### Films that contain copper: density of states near the Fermi level and surface energy

We take 7 films that contain copper and compare their density of states near the Fermi level and surface energy, calculated with PBE using Quantum ESPRESSO 7.5.

```json
[
  {"crystal": "CuAgSn(001)", "crystal structure": "I4/mmm", "film": "12.8 Å", "DOS within 0.2 eV of the Fermi level (states/eV per atom)": 0.4, "surface energy (J/m²)": 0.43},
  {"crystal": "LaCuSbO(100)", "crystal structure": "P4/nmm", "film": "8.2 Å", "DOS within 0.2 eV of the Fermi level (states/eV per atom)": 0.4, "surface energy (J/m²)": 0.63},
  {"crystal": "CuAu4(001)", "crystal structure": "C2/m", "film": "11.7 Å", "DOS within 0.2 eV of the Fermi level (states/eV per atom)": 0.3, "surface energy (J/m²)": 0.76},
  {"crystal": "AlCu(10-10)", "crystal structure": "R-3m", "film": "4.0 Å", "DOS within 0.2 eV of the Fermi level (states/eV per atom)": 0.5, "surface energy (J/m²)": 1.11},
  {"crystal": "Al5Ni3Cu2(110)", "crystal structure": "P4/mmm", "film": "6.2 Å", "DOS within 0.2 eV of the Fermi level (states/eV per atom)": 0.5, "surface energy (J/m²)": 1.35},
  {"crystal": "NiCu2(100)", "crystal structure": "C2/m", "film": "7.6 Å", "DOS within 0.2 eV of the Fermi level (states/eV per atom)": 1.1, "surface energy (J/m²)": 1.99},
  {"crystal": "NiCuIrRu(110)", "crystal structure": "Pmm2", "film": "8.7 Å", "DOS within 0.2 eV of the Fermi level (states/eV per atom)": 1.2, "surface energy (J/m²)": 2.05}
]
```

NiCuIrRu(110) has the highest density of states near the Fermi level in the table, 1.2 states/eV per atom, while CuAu4(001) has the lowest, 0.3 states/eV per atom. A higher density of states near the Fermi level usually comes with a higher surface energy here, with some exceptions. The trend fails for CuAgSn(001) and CuAu4(001). CuAgSn(001) leads in density of states near the Fermi level, 0.4 states/eV per atom to 0.3 states/eV per atom, and yet its surface energy of 0.43 J/m² is lower than the 0.76 J/m² of CuAu4(001). For the 3 crystals that contain nickel, the mean density of states near the Fermi level comes to 0.9 states/eV per atom. The others average 0.4 states/eV per atom.